### Values of effective hole mass and effective electron mass across crystals of space group Cm

For this entry we calculated the effective hole mass and effective electron mass of 8 crystals of space group Cm, using mBJ as implemented in VASP. Keep in mind that the geometries were taken from an r2SCAN relaxation done beforehand. We list the mean atomic mass for reference only, since it comes from the formula and not from the calculations.

| crystal | mean atomic mass (u) | hole mass (mₑ) | electron mass (mₑ) |
|---|---|---|---|
| MgZn3Cd2O6 | 45 | 1.1 | 0.345 |
| NaLiY2S4 | 42 | 0.8 | 0.612 |
| AlGa2In3N6 | 50 | 0.6 | 0.204 |
| NaLiY2Se4 | 65 | 0.6 | 0.544 |
| Ge2BiSbS5 | 71 | 0.5 | 0.295 |
| NaLiY2Te4 | 90 | 0.4 | 0.481 |
| Al3GaIn2SbAs5 | 73 | 0.2 | 0.114 |
| Al2In4SbAs5 | 84 | 0.2 | 0.074 |

For NaLiY2S4 0.8 mₑ, NaLiY2Se4 0.6 mₑ, NaLiY2Te4 0.4 mₑ, where one element steps down its group, the effective hole mass drops steadily from one member to the next. The effective hole mass and the mean atomic mass mostly move in opposite directions here, with a few crystals out of step. For NaLiY2Te4 and Al3GaIn2SbAs5 the rule breaks down. The effective hole mass is 0.4 mₑ for NaLiY2Te4 and 0.2 mₑ for Al3GaIn2SbAs5, while the mean atomic mass is 90 u for NaLiY2Te4 and 73 u for Al3GaIn2SbAs5, so the mean atomic mass of NaLiY2Te4 is higher. The mean effective hole mass is 0.3 mₑ among the 3 crystals that contain antimony and 0.7 mₑ among the rest.

These results do not show whether all the crystals here can be made. Some of them exist only on paper.